## Distance to the site's neighbours and maximum gap near the Fermi level of point defects in crystals that contain tellurium

So we have 8 point defects in crystals that contain tellurium. For each, the table shows the distance to the site's neighbours and maximum gap near the Fermi level, calculated with r2SCAN+D4. The code was the unnamed code.

| crystal | crystal structure | defect | mean distance to neighbours (Å) | max. gap near the Fermi level (eV) |
|---|---|---|---|---|
| Al2CuAgTe4 | I-4 | P-doped, cell of 32 atoms | 2.3306 | 1.7 |
| MgZn6Te7 | R3m | Ga-doped, cell of 42 atoms | 2.7652 | 1.4 |
| Ga2Te5 | I4/m | 25% Zn | 2.6594 | 1.1 |
| ZnTe | zinc blende | 12.5% Ga | 2.7430 | 0.8 |
| Cs2TeCl6 | Fm-3m | Bi-doped, cell of 36 atoms | 2.6375 | 2.7 |
| GaInCuAgTe4 | I-4 | 12.5% Hg | 2.7939 | 0.5 |
| Ga2TeSe2 | I4_1md | Bi-doped, cell of 30 atoms | 2.7104 | 0.8 |
| Bi2Te2S | R-3m | Mg-doped, cell of 35 atoms | 2.8406 | 0.8 |

Which crystal has the largest maximum gap near the Fermi level? That's Bi-doped Cs2TeCl6, at 2.7 eV. The smallest belongs to GaInCuAgTe4 with 12.5% Hg, at 0.5 eV. Now compare the maximum gap near the Fermi level with the distance to the site's neighbours. A larger maximum gap near the Fermi level mostly comes with a smaller distance to the site's neighbours.

The trend isn't perfect. Compare Ga-doped MgZn6Te7 with Bi-doped Ga2TeSe2. Maximum gap near the Fermi level: 1.4 eV and 0.8 eV. Distance to the site's neighbours: 2.7652 Å and 2.7104 Å. So Ga-doped MgZn6Te7 has the larger maximum gap near the Fermi level, but its distance to the site's neighbours is larger. Average the maximum gap near the Fermi level over the 3 crystals that contain gallium. You get 0.8 eV. Over the rest, 1.5 eV.